Scope: 10 crystals of three elements. Quantities: minimum direct gaps. Method: r2SCAN, run in VASP 6.6.1. The crystal structures were relaxed beforehand with a different method, PBE. The column for mean atomic mass follows directly from each formula and involves no calculation of the crystal.

```
crystal   structure  minimum direct gap (eV)  mean atomic mass (u)
AlB7N8           Cm                    4.396                 13.42
Y6TeO12         R-3                    3.313                 44.90
Rb3NaH4        Pmmm                    2.830                 35.43
Zr2N2O           P1                    2.335                 45.29
Na3Li3P2       P3m1                    1.663                 18.97
MgCd2Te3       P3m1                    1.521                105.32
YBiO4      I4_1/amd                    1.237                 60.31
CdPbTe2        C2/m                    0.704                143.70
GaOs2P         P2_1                    0.390                120.29
GaIn3N4          Pm                    0.250                 58.78
```

The minimum direct gap is largest for AlB7N8, at 4.396 eV, and smallest for GaIn3N4, at 0.250 eV. Crystals with a larger minimum direct gap mostly have a lower mean atomic mass.

Compare Y6TeO12 and Na3Li3P2. The minimum direct gap is 3.313 eV for Y6TeO12 and 1.663 eV for Na3Li3P2, and the mean atomic mass is 44.90 u for Y6TeO12 and 18.97 u for Na3Li3P2. The crystal with the larger minimum direct gap thus has the higher mean atomic mass, against the tendency. Likewise, MgCd2Te3 and GaIn3N4 do not follow the tendency: although the minimum direct gap of MgCd2Te3 (1.521 eV) is larger than that of GaIn3N4 (0.250 eV), the mean atomic mass of MgCd2Te3 (105.32 u) is higher than that of GaIn3N4 (58.78 u).